Calculated formation energy, bulk modulus and shear modulus of crystals of space group Pmn2_1

In this section I turn to 7 crystals of space group Pmn2_1. Their formation energy, bulk modulus and shear modulus, as listed below, come from calculations with SevenNet-0+D3(BJ) that I carried out in SevenNet.

\begin{tabular}{lrrr}
\hline
crystal & formation energy (eV/atom) & bulk modulus (GPa) & shear modulus (GPa) \\
\hline
Sb4Se5S & -0.3136 & 28.9 & 12 \\
AlAuSe2 & -0.4781 & 34.4 & 15 \\
BiSbS2I2 & -0.6138 & 22.3 & 9 \\
Bi2S2ICl & -0.7363 & 22.3 & 8 \\
MgZnSe2 & -0.9455 & 54.7 & 19 \\
GePbO4 & -1.2570 & 152.3 & 62 \\
ZrGeO4 & -2.5163 & 205.1 & 92 \\
\hline
\end{tabular}

I find that bulk modulus and formation energy tend to move in opposite directions: where the bulk modulus is higher, the formation energy is usually lower. Consider AlAuSe2 and Bi2S2ICl. The bulk modulus is 34.4 GPa for AlAuSe2 and 22.3 GPa for Bi2S2ICl, so AlAuSe2 has the higher bulk modulus. Its formation energy, however, is higher: -0.4781 eV/atom, as against -0.7363 eV/atom.

Among the crystals that contain sulfur, of which there are 3, the formation energy averages -0.5546 eV/atom, while among the rest it averages -1.2992 eV/atom. Of the crystals in the table, Sb4Se5S has the highest formation energy, -0.3136 eV/atom, and ZrGeO4 the lowest, -2.5163 eV/atom.